**Comparing minimum direct gap, formation energy and volume per atom in crystals of space group P6_3mc**

Each row of the table is one of 7 crystals of space group P6_3mc, and the columns give the minimum direct gap, formation energy and volume per atom. These numbers were not measured but calculated, with r2SCAN+rVV10 in VASP.

```json
[
  {"crystal": "GeC", "minimum direct gap (eV)": 3.44, "formation energy (eV/atom)": 0.324, "volume per atom (Å³)": 12.03},
  {"crystal": "BiTeCl", "minimum direct gap (eV)": 1.51, "formation energy (eV/atom)": -0.705, "volume per atom (Å³)": 33.07},
  {"crystal": "WTeSe", "minimum direct gap (eV)": 1.38, "formation energy (eV/atom)": -0.315, "volume per atom (Å³)": 23.10},
  {"crystal": "SnSeS", "minimum direct gap (eV)": 1.33, "formation energy (eV/atom)": -0.494, "volume per atom (Å³)": 24.78},
  {"crystal": "SnC", "minimum direct gap (eV)": 1.06, "formation energy (eV/atom)": 0.668, "volume per atom (Å³)": 16.06},
  {"crystal": "HfTeSe", "minimum direct gap (eV)": 0.88, "formation energy (eV/atom)": -1.090, "volume per atom (Å³)": 28.19},
  {"crystal": "SrSnS3", "minimum direct gap (eV)": 0.50, "formation energy (eV/atom)": -1.167, "volume per atom (Å³)": 25.36}
]
```

There is a tendency in the table: where the volume per atom is larger, the formation energy is usually lower. It is a tendency, not a strict law, so some crystals may not follow it. BiTeCl does not follow this pattern. Its volume per atom of 33.07 Å³ is larger than the 25.36 Å³ of SrSnS3, yet its formation energy, -0.705 eV/atom, is higher than that of SrSnS3 (-1.167 eV/atom). The 3 crystals that contain tellurium have a mean volume per atom of 28.12 Å³, while the rest have a mean of 19.56 Å³.